# A table of crystals that contain oxygen and their volume per atom, shear modulus, band gap and Debye temperature

Here we look at 6 crystals that contain oxygen. For each one, the table gives the volume per atom, shear modulus, band gap and Debye temperature, calculated with PBEsol using GPAW 26.7.0.

| crystal | structure | volume per atom (Å³) | shear modulus (GPa) | band gap (eV) | elastic Debye temperature (K) |
|---|---|---|---|---|---|
| SrTiO3 | cubic perovskite | 11.86 | 117 | 1.9 | 691.7 |
| SnSiO3 | cubic perovskite | 9.96 | 130 | 1.1 | 688.0 |
| Mg4SeO3 | Pm-3m | 12.57 | 78 | 3.1 | 650.4 |
| ZnSiO3 | R-3c | 10.60 | 42 | 2.4 | 470.4 |
| SrMo2PbO8 | I-4 | 14.49 | 30 | 2.9 | 307.8 |
| Zn3CdO4 | Amm2 | 13.35 | 27 | 0.3 | 304.7 |

The volume per atom runs from 9.96 Å³ for SnSiO3 up to 14.49 Å³ for SrMo2PbO8. There is a tendency here: a larger volume per atom usually goes along with a lower shear modulus. The trend is not followed by SrTiO3 and ZnSiO3. The volume per atom of SrTiO3 is larger (11.86 Å³, against 10.60 Å³ for ZnSiO3), while the shear modulus of SrTiO3, at 117 GPa, is higher than the 42 GPa of ZnSiO3.